Each row of the table is one of 16 point defects in crystals that contain aluminium. The maximum gap near the Fermi level and distance to the site's neighbours are given for each. The calculations used r2SCAN and were run in VASP.

```
crystal	crystal structure	defect	max. gap near the Fermi level (eV)	mean distance to neighbours (Å)
AlP	zinc blende	12.5% Br	0.986	2.98
LaY2AlO6	R3	Bi-doped, cell of 30 atoms	3.572	2.37
Sr2NbAlO6	Fm-3m	S-doped, cell of 40 atoms	2.904	2.24
Al3InN4	P-43m	Sn-doped, cell of 32 atoms	2.793	2.07
Na2LiAlH6	Fm-3m	Zn-doped, cell of 40 atoms	2.345	1.89
Al2GaIn2Sb5	Imm2	Cd-doped, cell of 30 atoms	0.598	2.79
AlGa3Sb4	R3m	Sn-doped, cell of 32 atoms	0.273	2.84
Al3AsPN	Imm2	Ge-doped, cell of 30 atoms	0.432	2.35
Al2BAs3	P3m1	Si-doped, cell of 36 atoms	0.239	2.53
AlAgS2	I-42d	Cd-doped, cell of 32 atoms	2.292	2.51
LuAl2BiO6	R3	Sn-doped, cell of 40 atoms	1.377	2.28
Al4Sb3As	Amm2	Zn-doped, cell of 32 atoms	0.641	2.60
ZnAlGaS4	I-4	B-doped, cell of 35 atoms	3.385	1.98
LuAlO3	R3c	25% Cd	4.467	2.22
Al6AsP5	Cm	Ge-doped, cell of 36 atoms	1.449	2.44
YAlO3	R32	25% Ti	2.639	2.09
```

Which crystal has the largest distance to the site's neighbours? It is AlP with 12.5% Br, at 2.98 Å. The smallest belongs to Zn-doped Na2LiAlH6, at 1.89 Å. The distance to the site's neighbours and the maximum gap near the Fermi level tend to move in opposite directions in this table. A crystal with a larger distance to the site's neighbours will most often have a smaller maximum gap near the Fermi level. A few may break the pattern. Here is a case that breaks the rule. Bi-doped LaY2AlO6 has a distance to the site's neighbours of 2.37 Å, Zn-doped Na2LiAlH6 one of 1.89 Å. So the distance to the site's neighbours is larger for Bi-doped LaY2AlO6. Its maximum gap near the Fermi level is 3.572 eV, though, and that is larger than 2.345 eV for Zn-doped Na2LiAlH6. Compare two groups. Group one: the 3 crystals that contain antimony, with a mean distance to the site's neighbours of 2.74 Å. Group two: the rest, with 2.30 Å. Bi-doped LaY2AlO6 and Ge-doped Al3AsPN have nearly equal distance to the site's neighbours, 2.37 Å and 2.35 Å. Yet for Bi-doped LaY2AlO6 the maximum gap near the Fermi level is 3.572 eV, and for Ge-doped Al3AsPN it is 0.432 eV.